**Elastic constant C13, elastic constant C12 and volume per atom of crystals that contain arsenic: calculated values**

For 8 crystals that contain arsenic I computed the elastic constant C13, elastic constant C12 and volume per atom with PBE in GPAW. The table gives the results.

```
crystal	C13 (GPa)	C12 (GPa)	volume per atom (Å³)
AlIn2As3 (I-4m2)	41.39	23	27.3
Ga2InAs3 (P6_3mc)	26.55	38	25.8
AlInBAs3 (P3m1)	37.83	43	22.2
AlGaBAs3 (P3m1)	37.85	41	20.5
Ti2GaAs3 (P-6m2)	31.56	28	19.6
BeSiAs2 (I-42d)	48.00	48	19.4
NbAs (I4_1md)	110.82	141	17.7
Ta2AsP (P-6m2)	148.15	108	16.8
```

In general, where the volume per atom is larger, the elastic constant C12 tends to be lower. Compared with Ti2GaAs3, AlInBAs3 has a larger volume per atom (22.2 Å³ against 19.6 Å³) and still an elastic constant C12 that is higher (43 GPa against 28 GPa). Split by whether they contain indium, the crystals give mean elastic constants C12 of 35 GPa (the 3 that do) and 73 GPa (the rest).